Each row of the table corresponds to one of 10 crystals that contain arsenic and gives its volume per atom, density and band gap. The values were calculated with LDA using CP2K. Calculated with LDA, band gaps are usually somewhat smaller than their measured counterparts.

```
crystal       structure  volume per atom (Å³)  density (g/cm³)  band gap (eV)
MoAs          NiAs type                15.526              9.1          0.000
AlInAsP              Pm                23.561              4.4          0.933
Ga2AsP               Cm                20.913              4.9          1.036
B6As               R-3m                 8.939              3.7          2.689
Al6Sb2AsP3         P3m1                22.998              3.4          0.258
MnAs          rock salt                15.867              6.8          0.000
Al2Ga3AsN4          R3m                12.823              5.1          0.000
In5As4P             R3m                27.072              5.5          0.000
GaAlAs2            R-3m                18.117              5.6          0.000
Al4Ga2Sb3As3         Cm                25.110              4.6          0.434
```

The band gaps and densities in the table broadly move in opposite directions, so that a crystal with a larger band gap usually has a lower density. An example that runs the other way is Ga2AsP, whose band gap of 1.036 eV is larger than the 0.258 eV of Al6Sb2AsP3, while its density, 4.9 g/cm³, is higher than the 3.4 g/cm³ found for Al6Sb2AsP3.